### Crystals of space group P4/mmm: net spin moment per atom and degree of spin polarisation near the Fermi level

In this experiment 8 crystals of space group P4/mmm were calculated with PBE in VASP 6.6.1, and their net spin moment per atom and degree of spin polarisation near the Fermi level are set out below. Unlike the other quantities, the mean atomic mass requires no calculation beyond the formula. These results do not indicate which of the crystals can be prepared. Some of them have so far existed only on paper.

```
crystal	net moment per atom (μB)	mean atomic mass (u)	degree of spin polarisation (%)
Ba2VSnO6	0.1	54.0	99.61
Co4CuPd	1.3	67.6	78.41
Fe5Co4Pt	2.1	71.0	56.84
La2AlFeS6	0.3	55.3	53.48
Fe2PtRu	1.8	102.0	22.02
TiRuPb2O6	0.1	65.9	20.80
Fe7Ni	2.2	56.2	17.42
La2CrFeO6	0.6	48.2	10.56
```

No clear relation between the net spin moment per atom and the degree of spin polarisation near the Fermi level appears in this table. The highest degree of spin polarisation near the Fermi level belongs to Ba2VSnO6 (99.61 %) and the lowest to La2CrFeO6 (10.56 %). For the 5 crystals that contain iron, the mean degree of spin polarisation near the Fermi level comes to 32.06 %. The remaining crystals average 66.27 %.